Crystals of space group P-6m2 that contain tellurium: minimum optical phonon frequency, lattice parameter a and maximum zone-centre phonon frequency without LO shift

This update covers 10 crystals of space group P-6m2 that contain tellurium, with the minimum optical phonon frequency, lattice parameter a and maximum zone-centre phonon frequency without LO shift of each calculated with rVV10 in the unnamed code.

```
crystal	min. optical phonon at Γ (cm⁻¹)	a (Å)	max. phonon at Γ, no LO shift (cm⁻¹)
WTeS	22.80	3.389	383
NbMoTe4	22.09	3.691	257
PtMoTe4	21.98	3.709	253
WMoTe4	21.95	3.598	271
TiMoTe4	21.08	3.693	269
TaMoTe4	20.64	3.668	260
Ga2TeSe	19.84	4.025	275
TaTeS	18.60	3.497	364
InTe	17.92	4.416	191
Zr3WTe8	10.39	3.871	219
```

- As a rough rule here, the larger the lattice parameter a, the lower the maximum zone-centre phonon frequency without LO shift.
- The trend does not hold for Ga2TeSe compared with NbMoTe4. With 4.025 Å against 3.691 Å, Ga2TeSe has the larger lattice parameter a, but its maximum zone-centre phonon frequency without LO shift of 275 cm⁻¹ is higher than that of NbMoTe4, which is 257 cm⁻¹.
- At the top end of the lattice parameter a column is InTe (4.416 Å), and at the bottom end is WTeS (3.389 Å).